Calculated lattice parameter a, band gap and elastic constant C11 for crystals of space group Pa-3

For 16 crystals of space group Pa-3, the lattice parameter a, band gap and elastic constant C11 were calculated with PBE. The calculations were done in VASP 6.6.1. The table shows the results.

```
crystal  a (Å)  band gap (eV)  C11 (GPa)
OsS2     5.665           0.00     455.49
RuS2     5.646           0.60     403.37
FeS2     5.404           0.47     398.12
PtP2     5.749           1.02     396.25
SnO2     5.175           0.55     314.74
RuSe2    5.999           0.26     308.99
NiAs2    5.796           0.00     238.57
PtSb2    6.546           0.00     207.25
GaP      6.745           0.19     143.57
AlAs     7.019           0.31     119.81
GaAs     7.051           0.00     109.40
ZnS2     5.997           1.41      98.65
CdS2     6.404           1.15      81.31
InAs     7.563           0.00      80.10
MgTe2    7.105           1.12      65.12
SrTe2    7.946           1.65      36.50
```

The highest elastic constant C11 in the table belongs to OsS2 (455.49 GPa). The lowest elastic constant C11 belongs to SrTe2 (36.50 GPa). In most cases, a larger lattice parameter a goes with a lower elastic constant C11. Comparing OsS2 and SnO2 shows an exception. The lattice parameter a is larger for OsS2 (5.665 Å) than for SnO2 (5.175 Å). The elastic constant C11, however, is higher for OsS2 (455.49 GPa) than for SnO2 (314.74 GPa). Likewise, PtSb2 and ZnS2 go against the tendency. The lattice parameter a is larger for PtSb2 (6.546 Å) than for ZnS2 (5.997 Å). The elastic constant C11 of PtSb2 (207.25 GPa) is nevertheless higher than that of ZnS2 (98.65 GPa). The series AlAs 119.81 GPa, GaAs 109.40 GPa, InAs 80.10 GPa follows one group of the periodic table downward. The elastic constant C11 becomes smaller at every step. RuSe2 has a lattice parameter a of 5.999 Å, and ZnS2 has 5.997 Å. These are nearly the same. Their values of elastic constant C11, 308.99 GPa and 98.65 GPa, are clearly different.